## Calculated values of density and lattice parameter a across crystals of space group I-4

Using TPSSh as implemented in VASP, we computed the density and lattice parameter a of 6 crystals of space group I-4. The table below summarizes these values. No calculation is needed for the mean atomic mass, which follows from the formula of each crystal.

| crystal | density (g/cm³) | a (Å) | mean atomic mass (u) |
|---|---|---|---|
| BeCdSi2As4 | 4.612 | 5.6048 | 59.7 |
| ZnCu2GeSe4 | 5.502 | 5.6169 | 72.6 |
| GeSnS4 | 3.321 | 5.8437 | 53.3 |
| ZnCu2GeTe4 | 5.936 | 6.0198 | 96.9 |
| CaMgInAgSe4 | 4.220 | 6.3451 | 75.4 |
| NaGa2AgTe4 | 4.947 | 6.6835 | 97.6 |

The lattice parameter a ranges from 5.6048 Å for BeCdSi2As4 up to 6.6835 Å for NaGa2AgTe4. The lattice parameter a and the mean atomic mass largely move together, so a larger lattice parameter a mostly comes with a higher mean atomic mass. Compare GeSnS4 with BeCdSi2As4. The lattice parameter a is larger for GeSnS4 (5.8437 Å against 5.6048 Å), but the mean atomic mass of GeSnS4 is lower (53.3 u against 59.7 u). For the 3 crystals that contain germanium, the mean lattice parameter a comes to 5.8268 Å, against 6.2111 Å for all others.